# Calculated density of states near the Fermi level and substitution energy for sulfur-doped crystals

For 19 sulfur-doped crystals, the table gives the density of states near the Fermi level and substitution energy as calculated with PBEsol in Quantum ESPRESSO.

\begin{tabular}{lrrrr}
\hline
crystal & crystal structure & defect & DOS within 0.4 eV of the Fermi level (states/eV per atom) & substitution energy (eV) \\
\hline
Si4Ge3C & Amm2 & S-doped, cell of 32 atoms & 0.117 & -2.8 \\
AlInSbN & R3m & S-doped, cell of 28 atoms & 0.232 & -2.1 \\
MgNi3C & Pm-3m & S-doped, cell of 40 atoms & 0.590 & -0.7 \\
Ga3Sb2As & P3m1 & S-doped, cell of 24 atoms & 0.124 & -0.2 \\
Li3Zr2Ir3B & R3m & S-doped, cell of 36 atoms & 0.496 & -0.2 \\
TiMo3C2N2 & P-3m1 & S-doped, cell of 32 atoms & 0.353 & -0.1 \\
HfTiCN & R3m & S-doped, cell of 28 atoms & 0.299 & 0.0 \\
Ta4NbC4 & I4/m & S-doped, cell of 36 atoms & 0.355 & 1.5 \\
Ti2MoCN2 & P-6m2 & S-doped, cell of 24 atoms & 0.558 & 1.7 \\
TaNb2CN2 & I4mm & S-doped, cell of 30 atoms & 0.388 & 1.9 \\
HfTiN2 & Pmmm & S-doped, +0.5\% biaxial strain in the (100) plane, cell of 32 atoms & 0.373 & 2.2 \\
Ti4C3N & R-3m & S-doped, cell of 32 atoms & 0.231 & 2.2 \\
WMoN2 & P6\_3/mmc & S-doped, cell of 32 atoms & 0.435 & 2.2 \\
TaNb3N4 & P-6m2 & S-doped, cell of 32 atoms & 0.111 & 2.2 \\
TaNb4N5 & P-6m2 & S-doped, cell of 40 atoms & 0.113 & 2.3 \\
ZrN & rock salt & S-doped, cell of 32 atoms & 0.320 & 2.3 \\
HfNbCN & P3m1 & S-doped, cell of 36 atoms & 0.228 & 2.4 \\
W2C & P-31m & S-doped, cell of 27 atoms & 0.579 & 2.5 \\
Ti4NbN5 & C2/m & S-doped, cell of 30 atoms & 0.443 & 2.9 \\
\hline
\end{tabular}

At 0.590 states/eV per atom, the density of states near the Fermi level of S-doped MgNi3C is the highest in the table. At 0.111 states/eV per atom, that of S-doped TaNb3N4 is the lowest. Across these crystals, substitution energy and density of states near the Fermi level do not follow each other in any clear way. Only neutral defects are considered, and the pure elements serve as the source and sink for exchanged atoms.